Survey of band gap and density across crystals that contain sulfur

The table below gives the band gap and density of 15 crystals that contain sulfur, calculated with LDA in VASP.

| crystal | band gap (eV) | density (g/cm³) |
|---|---|---|
| TaNbW2S8 (P-6m2) | 0.00 | 7.0 |
| CrAgTeS (R3m) | 0.00 | 6.7 |
| AlAuSeS (P3m1) | 0.00 | 6.2 |
| ZnSnSeS (P4/mmm) | 0.00 | 6.0 |
| In2Ag2Se3S (C2) | 0.00 | 5.8 |
| Ce2SnS5 (Pbam) | 0.00 | 5.7 |
| CdS (P6_3mc) | 0.97 | 5.0 |
| MgSnSeS (R3m) | 0.28 | 4.9 |
| Zn5CdS6 (P3m1) | 1.60 | 4.5 |
| In2S3 (Imm2) | 0.64 | 4.4 |
| NaNbS2 (P6_3/mmc) | 0.58 | 4.4 |
| SrGeS3 (cubic perovskite) | 0.00 | 4.0 |
| SiSeS (P3m1) | 0.49 | 4.0 |
| Mg6SeS5 (P3m1) | 2.68 | 2.4 |
| Li3PS4 (I-42m) | 2.72 | 2.0 |

There is a general tendency for the band gap to be smaller where the density is higher, although the pattern is not strict. CdS and SrGeS3 illustrate an exception: the density of CdS (5.0 g/cm³) is higher than that of SrGeS3 (4.0 g/cm³), but the band gap of CdS (0.97 eV) is larger than that of SrGeS3 (0.00 eV).

Some of the crystals considered exist only on paper, and calculations of this type give no indication of whether all of them can be made.